Results for crystals that contain tungsten: volume per atom and density

For 10 crystals that contain tungsten, the volume per atom and density come from calculations with RPBE in VASP. The table collects them. Unlike the other columns, the mean atomic mass was not calculated. It is taken from the formula.

| crystal | mean atomic mass (u) | volume per atom (Å³) | density (g/cm³) |
|---|---|---|---|
| HfWTe8 (P422) | 138.3 | 31.87 | 7.21 |
| WSiC2 (R3m) | 59.0 | 11.93 | 8.21 |
| TiVWGe6 (P2) | 79.8 | 15.78 | 8.40 |
| Ti2NbW3N6 (P3m1) | 68.7 | 10.34 | 11.04 |
| WN2 (P-6m2) | 70.6 | 9.79 | 11.98 |
| HfTi2W3N6 (P3m1) | 75.8 | 10.50 | 11.98 |
| CoW2Si (F-43m) | 113.7 | 14.17 | 13.33 |
| Ta3WC2 (P3m1) | 125.1 | 13.80 | 15.06 |
| W2N (CdI2 type) | 127.2 | 12.55 | 16.84 |
| TaW3 (Fm-3m) | 183.1 | 16.62 | 18.30 |

The mean atomic mass and the volume per atom tend to rise together. A higher mean atomic mass usually comes with a larger volume per atom. W2N and TiVWGe6 go against this. W2N has a higher mean atomic mass (127.2 u against 79.8 u), yet its volume per atom is smaller (12.55 Å³ against 15.78 Å³). The mean volume per atom is 10.79 Å³ for the 4 crystals that contain nitrogen, and 17.36 Å³ for the others. Of all crystals in the table, HfWTe8 has the largest volume per atom and WN2 the smallest.